Elastic constant C44 and maximum zone-centre phonon frequency without LO shift of crystals of space group I4/mmm

For 14 crystals of space group I4/mmm, the following table gives the elastic constant C44 and maximum zone-centre phonon frequency without LO shift as calculated with PET-OMat-S in UPET.

```
crystal   C44 (GPa)  max. phonon at Γ, no LO shift (cm⁻¹)
YAg2B2C        19.4                               1455.20
Hf2TiC3       151.4                                700.11
Hf5C2N3       137.2                                603.94
Y2In3N5       110.4                                557.74
Zr2TaP3        42.7                                358.03
AlCuPt2        85.5                                269.55
Ni2Cu2Rh      103.2                                269.24
YGa2Pt2        51.4                                267.06
InNi2Cu        80.0                                241.42
Li3AuCl4       10.2                                234.12
FePd4Pt3       79.3                                219.14
TaNiGe2        17.1                                200.87
Ag3AuCl4        5.7                                173.68
K5Cd2As3       13.4                                155.23
```

The elastic constant C44 ranges from 5.7 GPa for Ag3AuCl4 up to 151.4 GPa for Hf2TiC3. A higher maximum zone-centre phonon frequency without LO shift mostly goes with a higher elastic constant C44 here, although the trend is not strict.

Not all crystals follow this pattern. The maximum zone-centre phonon frequency without LO shift is higher for YAg2B2C (1455.20 cm⁻¹) than for Ni2Cu2Rh (269.24 cm⁻¹), whereas the elastic constant C44 of YAg2B2C (19.4 GPa) is lower than that of Ni2Cu2Rh (103.2 GPa). On average, the elastic constant C44 is 102.7 GPa for the 3 crystals that contain carbon and 54.4 GPa for the rest.